For 11 crystals that contain vanadium, the density, maximum zone-centre phonon frequency without LO shift and shear modulus were calculated with PET-OMat-S. The program used was UPET 0.3.1. The table below shows the results.

```
crystal,structure,density (g/cm³),"max. phonon at Γ, no LO shift (cm⁻¹)",shear modulus (GPa)
Ta4VC5,Immm,12.757,674.63,176
Ta2NbVN4,Pmm2,11.148,670.00,220
NbVCN,Pmm2,6.926,623.74,185
Zr2Ti2VN5,Immm,6.237,574.48,130
VGeN2,R-3m,6.106,455.90,106
VCo2MoSi2,Pmn2_1,7.192,438.84,112
VMoSi4,Cmmm,5.406,408.65,138
NbV3Si3Ge,Pm,5.822,408.54,64
V3Mn,Cmmm,6.813,266.83,55
NbV2Zn,Ama2,7.217,261.44,36
ScHf2V,Pmm2,9.115,202.10,21
```

The table shows a tendency for the maximum zone-centre phonon frequency without LO shift to increase with the shear modulus. Some crystals do not fit this tendency. VMoSi4 and VGeN2 do not follow this tendency. VMoSi4 has the higher shear modulus (138 GPa against 106 GPa), but its maximum zone-centre phonon frequency without LO shift is lower (408.65 cm⁻¹ against 455.90 cm⁻¹). Of all crystals in the table, Ta2NbVN4 has the highest shear modulus and ScHf2V the lowest.